# C-axis phonon-limited electron mobility at 300 K and elastic constant C33 of crystals of space group P3m1

The c-axis phonon-limited electron mobility at 300 K and elastic constant C33 shown below were not measured but calculated, with r2SCAN in VASP, for 6 crystals of space group P3m1. Mobilities combine HSE06 bands (VASP) with GGA electron–phonon couplings (Quantum ESPRESSO).

```
crystal   c-axis phonon-limited electron mobility at 300 K (cm²/(V s))  C33 (GPa)
AlIn2Sb3                                                      15802.83       92.8
AlIn2As3                                                       6263.07      124.3
AlIn2P3                                                        1848.60      145.7
Al2GaP3                                                         441.93      176.6
AlGa2P3                                                         327.46      184.8
Al2InP3                                                         306.90      164.3
```

- As a rule of thumb for this table, a higher c-axis phonon-limited electron mobility at 300 K mostly comes with a lower elastic constant C33, even if not every pair of crystals follows it.
- We should not expect the rule to hold for every pair. For Al2GaP3 and Al2InP3, the c-axis phonon-limited electron mobility at 300 K values are 441.93 cm²/(V s) and 306.90 cm²/(V s), so Al2GaP3 has the higher one, but the elastic constant C33 values are 176.6 GPa and 164.3 GPa, and the elastic constant C33 of Al2GaP3 is higher.
- The series AlIn2P3 145.7 GPa, AlIn2As3 124.3 GPa, AlIn2Sb3 92.8 GPa, in which a single element moves down its group, shows an elastic constant C33 that decreases step by step.
- Of all the crystals listed, AlGa2P3 has the highest elastic constant C33 (184.8 GPa) and AlIn2Sb3 the lowest (92.8 GPa).